Volume per atom, elastic constant C12 and Poisson's ratio of crystals that contain zirconium

For 10 crystals that contain zirconium, the table gives the volume per atom, elastic constant C12 and Poisson's ratio as calculated with SevenNet-0 in SevenNet. The mean atomic mass is not a result of the calculations. It follows directly from the formula.

| crystal | structure | mean atomic mass (u) | volume per atom (Å³) | C12 (GPa) | Poisson's ratio |
|---|---|---|---|---|---|
| Zr2Hf2O | P4/mmm | 111.1 | 18.3 | 120 | 0.3379 |
| ZrWN2 | P3m1 | 75.8 | 11.0 | 242 | 0.3601 |
| K2ZrZnSe4 | F-43m | 68.8 | 43.7 | 69 | 0.4779 |
| ZrSn3TeS7 | R3m | 66.6 | 25.2 | 20 | 0.2962 |
| Zr3Ni2RuSi3 | P3m1 | 64.0 | 17.4 | 118 | 0.4166 |
| ZrCoP | half-Heusler | 60.4 | 15.7 | 120 | 0.3804 |
| ZrCo6Si3Ge3 | P-6m2 | 57.5 | 12.8 | 157 | 0.3635 |
| ZrTiNbO6 | P3m1 | 36.4 | 10.5 | 147 | 0.3236 |
| ZrSiO4 | F-43m | 30.6 | 24.0 | 98 | 0.4152 |
| ZrSiO4 | I4_1/amd | 30.6 | 11.3 | 65 | 0.3055 |

A larger volume per atom mostly goes with a lower elastic constant C12 in this table. Compare Zr2Hf2O with ZrSiO4 (I4_1/amd). The volume per atom of Zr2Hf2O is larger (18.3 Å³ against 11.3 Å³), while its elastic constant C12 is higher (120 GPa against 65 GPa). At the top of the range of elastic constant C12 is ZrWN2 with 242 GPa. At the bottom is ZrSn3TeS7 with 20 GPa.